Films that contain potassium compared by electron affinity, band gap, ionisation energy and surface energy

The table below lists the electron affinity, band gap, ionisation energy and surface energy of 17 films that contain potassium, all calculated with PBE in CP2K.

```
crystal            crystal structure    film  electron affinity (eV)  band gap (eV)  ionisation energy (eV)  surface energy (J/m²)
K2SiF6(110)                    Fm-3m   5.8 Å                    1.59            6.7                     8.3                  0.184
KCl(110)                   CsCl type  13.6 Å                    1.34            4.2                     5.6                  0.192
KNa2AuO2(001)                   Pnnm   7.9 Å                    1.83            1.1                     3.0                  0.577
KLaTi2O6(100)                  I-42m  11.1 Å                    3.60            2.3                     5.9                  0.755
KCdCl3(010)                     Pnma   8.1 Å                    3.52            3.7                     7.2                  0.172
K2PdCl6(111)                   Fm-3m  23.0 Å                    5.66            1.2                     6.9                  0.072
KTiS2(11-20)                    R-3m   3.7 Å                    3.02            0.4                     3.4                  0.163
Rb2KScH6(110)                  Fm-3m   6.5 Å                    1.40            3.0                     4.4                  0.255
KInTe2(101)                   I4/mcm   5.7 Å                    2.65            1.8                     4.5                  0.130
KAlMo2O8(10-10)                P-3m1   4.9 Å                    5.77            0.5                     6.3                  1.927
K2PtBr6(111)                   Fm-3m  11.5 Å                    4.89            1.4                     6.2                  0.055
KAg3Se2(100)                    C2/m   7.5 Å                    3.60            0.4                     4.0                  0.349
RbKGeF6(11-20)                  P3m1  11.7 Å                    2.57            5.2                     7.8                  0.303
K2PdAs2(100)                    Cmcm  13.2 Å                    2.31            0.2                     2.5                  0.296
K2Si2Pb2O7(10-10)                P-3   5.0 Å                    1.39            3.4                     4.7                  0.450
K2TiF6(10-10)                  P-3m1  15.1 Å                    2.68            4.7                     7.4                  0.197
K5Br2Cl3(100)                   C2/m  19.9 Å                    2.51            3.7                     6.2                  0.305
```

By and large, the higher the ionisation energy, the larger the band gap. KAlMo2O8(10-10) and Rb2KScH6(110) go against this tendency. KAlMo2O8(10-10) has the higher ionisation energy (6.3 eV against 4.4 eV), yet its band gap is smaller than that of Rb2KScH6(110): 0.5 eV compared with 3.0 eV.

K2PdCl6(111) and KCl(110) break the pattern too: K2PdCl6(111) has the higher ionisation energy of the two (6.9 eV against 5.6 eV), yet its band gap of 1.2 eV is smaller than the 4.2 eV of KCl(110). On average, the band gap comes to 5.5 eV for the 3 crystals that contain fluorine, and to 1.9 eV for the rest.